We begin with a table of 6 elemental crystals and their density and mean nearest-neighbour distance. The values come from calculations with revPBE+D3(BJ), carried out in VASP.

<table>
<tr><th>crystal</th><th>structure</th><th>density (g/cm³)</th><th>mean nearest-neighbour distance (Å)</th></tr>
<tr><td>Se</td><td>P3_221</td><td>5.625</td><td>2.4531</td></tr>
<tr><td>S</td><td>P3_221</td><td>2.413</td><td>2.0794</td></tr>
<tr><td>Zn</td><td>hcp</td><td>7.754</td><td>2.5871</td></tr>
<tr><td>Au</td><td>hcp</td><td>19.291</td><td>2.8585</td></tr>
<tr><td>Cd</td><td>hcp</td><td>8.921</td><td>2.9646</td></tr>
<tr><td>Ag</td><td>hcp</td><td>10.832</td><td>2.8447</td></tr>
</table>

There is a tendency in the table for the mean nearest-neighbour distance to be larger where the density is higher. The tendency is not without exceptions. Compare Au with Cd: the density of Au, 19.291 g/cm³, is higher than the 8.921 g/cm³ of Cd, and yet the mean nearest-neighbour distance of Au, 2.8585 Å, is smaller than that of Cd, 2.9646 Å. The density of Au, 19.291 g/cm³, is the highest in the table, while that of S, 2.413 g/cm³, is the lowest.